**Films that contain tellurium: band gap and electron affinity**

Calculations with r2SCAN in GPAW 26.7.0 provide the band gap and electron affinity of the 13 films that contain tellurium gathered in the table below. All structures had first been relaxed with PBEsol, and the present calculations were carried out on these relaxed structures.

\begin{tabular}{lrrrr}
\hline
crystal & crystal structure & film & band gap (eV) & electron affinity (eV) \\
\hline
SnPb2TeSe2(100) & Immm & 4.3 Å & 0.7 & 3.4 \\
NaLiGa2Te4(100) & I-4 & 6.8 Å & 1.6 & 3.7 \\
GeTe(11-20) & – & 10 Å, Ge at the surface & 0.7 & 4.2 \\
Al2TeC(11-20) & R3m & 7.2 Å & 1.1 & 3.7 \\
Hf3Sn3Te2S10(110) & – & 8 Å, Te at the surface & 0.5 & 5.3 \\
CdTe(110) & – & 9 Å, Te at the surface & 1.9 & 3.6 \\
Os3Te2Se4(001) & – & 9 Å, Te at the surface & 0.3 & 4.4 \\
GaInTe2(11-20) & R-3m & 4.2 Å & 0.6 & 4.8 \\
Zn2Cd2TeSe3(010) & Cm & 6.3 Å & 2.3 & 3.6 \\
Cd3TeSe2(10-10) & – & 11 Å, Te at the surface & 1.1 & 4.2 \\
Ru2Te3S(010) & – & 13 Å, S at the surface & 0.2 & 4.8 \\
ZnCd2Te2Se(11-20) & P3m1 & 8.8 Å & 1.9 & 3.8 \\
Cd5HgTe3Se3(010) & Cm & 6.7 Å & 1.6 & 3.9 \\
\hline
\end{tabular}

Of the crystals listed, Zn2Cd2TeSe3(010) has the largest band gap, 2.3 eV, and Ru2Te3S(010) the smallest, at 0.2 eV. A tendency can be seen between the two properties, in that a larger band gap usually comes with a smaller electron affinity.

A departure from this tendency is seen for ZnCd2Te2Se(11-20) and SnPb2TeSe2(100). Of the two, ZnCd2Te2Se(11-20) has the larger band gap, 1.9 eV compared with 0.7 eV, whereas its electron affinity, 3.8 eV, is larger than the 3.4 eV of SnPb2TeSe2(100). The 5 crystals that contain cadmium have a mean band gap of 1.8 eV, whereas the others average 0.7 eV.